## Computed change in volume per atom and density of states near the Fermi level for point defects in crystals that contain antimony

For 9 point defects in crystals that contain antimony, the change in volume per atom and density of states near the Fermi level given below were calculated at the PBE level using the unnamed code.

| crystal | crystal structure | defect | change in volume (%) | DOS within 0.4 eV of the Fermi level (states/eV per atom) |
|---|---|---|---|---|
| GaInSbP | P3m1 | As-doped, +2% biaxial strain in the (0001) plane, cell of 36 atoms | 0.2 | 0.16 |
| Ga2BiSb | R3m | 25% Te | 1.1 | 0.18 |
| HfTiSbP | P6_3mc | C-doped, cell of 32 atoms | -1.8 | 0.41 |
| BaPd2BiSb | Pmm2 | 12.5% Au | 1.0 | 0.50 |
| AlBSb2 | R3m | Zn-doped, cell of 28 atoms | 2.0 | 0.13 |
| La5Sb3 | P6_3/mcm | Zr-doped, cell of 32 atoms | -1.8 | 1.01 |
| Hf6NiSb2 | P-62m | Ge-doped, cell of 27 atoms | -1.2 | 0.66 |
| Ga4In2Sb5P | Pm | Te-doped, cell of 24 atoms | 1.2 | 0.13 |
| CrSb2 | Pnnm | Se-doped, cell of 24 atoms | -1.0 | 0.44 |

A higher density of states near the Fermi level is, for the most part, accompanied by a smaller change in volume per atom. BaPd2BiSb with 12.5% Au and C-doped HfTiSbP run against this tendency. The density of states near the Fermi level of BaPd2BiSb with 12.5% Au is higher (0.50 states/eV per atom against 0.41 states/eV per atom), yet its change in volume per atom is larger (1.0 % against -1.8 %). Of the crystals listed, 3 contain gallium. Their mean change in volume per atom is 0.8 %, while that of the others is -0.5 %.